**Calculated values of densities of states near the Fermi level for crystals that contain copper**

The table lists 18 crystals that contain copper together with their densities of states near the Fermi level, calculated with PBE in GPAW. The crystal structures had previously been relaxed with PBEsol. The mean atomic mass is determined by the formula alone and requires no calculation.

| crystal | structure | mean atomic mass (u) | DOS within 0.2 eV of the Fermi level (states/eV per atom) |
|---|---|---|---|
| Al4Cu | Ccce | 34.29 | 0.35 |
| Cu6GeSn | Pmm2 | 71.58 | 0.25 |
| Zr3Ga2Cu4 | P-62m | 74.14 | 0.55 |
| Ni3Cu2AuSn2 | Pm | 92.20 | 0.52 |
| NiCuSi | half-Heusler | 50.11 | 0.48 |
| NbCu2 | cubic Laves | 73.33 | 1.53 |
| CoCu | Cmmm | 61.24 | 0.96 |
| CaCu5 | P6/mmm | 59.63 | 0.43 |
| FeCu2WSb2 | P4mm | 101.72 | 0.70 |
| ZrCu | Cm | 77.39 | 1.00 |
| BaCuP | P6_3/mmc | 77.28 | 0.19 |
| Hf2CoCu | P4/mmm | 119.86 | 0.83 |
| Ni2CuSn | Heusler | 74.91 | 0.54 |
| Zr3Cu4Si2 | P-62m | 64.89 | 0.38 |
| MgCu4O5 | I-4 | 35.85 | 0.93 |
| Zr2CuAuSi4 | P-4m2 | 69.41 | 0.42 |
| NiCu2Ag3Sn2 | R3m | 93.35 | 0.36 |
| CoCuPd | P-3m1 | 76.30 | 0.92 |

No systematic dependence of the mean atomic mass on the density of states near the Fermi level can be discerned among the crystals listed.